Below are 11 point defects in crystals that contain nitrogen with their density of states near the Fermi level, distance to the site's neighbours and change in volume per atom. All values were calculated in VASP 6.6.1 at the LDA level.

<table>
<tr><th>crystal</th><th>crystal structure</th><th>defect</th><th>DOS within 0.4 eV of the Fermi level (states/eV per atom)</th><th>mean distance to neighbours (Å)</th><th>change in volume (%)</th></tr>
<tr><td>GaIn5As3N3</td><td>P31m</td><td>20% Ge</td><td>0.2</td><td>2.4224</td><td>−1.17</td></tr>
<tr><td>MoN</td><td>P6_3/mmc</td><td>V-doped, cell of 32 atoms</td><td>0.4</td><td>2.1382</td><td>−0.81</td></tr>
<tr><td>In3As2N</td><td>P3m1</td><td>25% Ge</td><td>0.2</td><td>2.6089</td><td>−0.69</td></tr>
<tr><td>Zr5Hf3N8</td><td>P-6m2</td><td>11.1% Ti</td><td>0.3</td><td>2.2069</td><td>−0.65</td></tr>
<tr><td>Zr2Hf5N7</td><td>Immm</td><td>7.14% O</td><td>0.3</td><td>2.3110</td><td>0.07</td></tr>
<tr><td>TiNbCN</td><td>P3m1</td><td>W-doped, cell of 36 atoms</td><td>0.3</td><td>2.1260</td><td>0.15</td></tr>
<tr><td>HfNbCN</td><td>R3m</td><td>14.3% O</td><td>0.3</td><td>2.3145</td><td>0.27</td></tr>
<tr><td>Ti3NbN4</td><td>R-3m</td><td>Hf-doped, cell of 32 atoms</td><td>0.4</td><td>2.1745</td><td>0.57</td></tr>
<tr><td>Hf4C3N</td><td>Pm-3m</td><td>B-doped, cell of 32 atoms</td><td>0.2</td><td>2.3074</td><td>0.63</td></tr>
<tr><td>Ti3CN2</td><td>P2_1/m</td><td>25% B</td><td>0.3</td><td>2.1525</td><td>2.89</td></tr>
<tr><td>AlInSbN</td><td>R3m</td><td>Si-doped, cell of 28 atoms</td><td>0.2</td><td>2.3617</td><td>3.65</td></tr>
</table>

Of all entries, In3As2N with 25% Ge shows the largest distance to the site's neighbours (2.6089 Å) and W-doped TiNbCN the smallest (2.1260 Å). The density of states near the Fermi level broadly runs against the distance to the site's neighbours: a larger distance to the site's neighbours usually comes with a lower density of states near the Fermi level. Against the trend, Hf-doped Ti3NbN4 has a density of states near the Fermi level of 0.4 states/eV per atom, higher than the 0.3 states/eV per atom of W-doped TiNbCN, even though its distance to the site's neighbours of 2.1745 Å is larger than the 2.1260 Å of W-doped TiNbCN. HfNbCN with 14.3% O and B-doped Hf4C3N also go against the trend. HfNbCN with 14.3% O has the larger distance to the site's neighbours (2.3145 Å against 2.3074 Å), yet its density of states near the Fermi level is higher (0.3 states/eV per atom against 0.2 states/eV per atom). Mean distance to the site's neighbours: 2.4643 Å for the 3 crystals that contain indium, 2.2164 Å for the rest.